Point defects in crystals that contain niobium and their maximum gap near the Fermi level and maximum atomic spin moment

We calculated maximum gap near the Fermi level and maximum atomic spin moment for 11 point defects in crystals that contain niobium with PBEsol, using Quantum ESPRESSO, and put the results in the table below.

```
crystal,crystal structure,defect,max. gap near the Fermi level (eV),max. spin moment of an atom (μB)
Sc2TaNbO8,P2,"Hf-doped, cell of 24 atoms",3.71,0.2
NbInO4,P2/c,"Sn-doped, cell of 24 atoms",3.28,0.2
K2TaNbO6,P4/mmm,"O interstitial, cell of 31 atoms",0.37,1.3
NbAlO4,Pnc2,"Nb vacancy, cell of 47 atoms",2.52,0.9
Nb2O5,C2/c,"Cu-doped, cell of 42 atoms",1.80,1.0
NbVO5,Cc,"Cu interstitial, cell of 29 atoms",0.62,0.4
LaNbO4,C2/c,"N-doped, cell of 24 atoms",2.46,0.5
TaNbV2O10,P4,5% N,0.98,0.4
NaLaScNbO6,C2/m,"Ba-doped, cell of 40 atoms",3.09,0.2
Na2TaNbO6,R3,"Hf-doped, cell of 40 atoms",4.21,0.1
Li2NbAgS4,P-42m,12.5% Br,1.65,0.3
```

The largest maximum atomic spin moment in the table belongs to the O interstitial in K2TaNbO6, at 1.3 μB, and the smallest to Hf-doped Na2TaNbO6, at 0.1 μB. Maximum atomic spin moment and maximum gap near the Fermi level mostly pull in opposite directions in this table. One exception is the Nb vacancy in NbAlO4 against Li2NbAgS4 with 12.5% Br: the Nb vacancy in NbAlO4 has the larger maximum atomic spin moment (0.9 μB versus 0.3 μB), but its maximum gap near the Fermi level is larger, 2.52 eV versus 1.65 eV.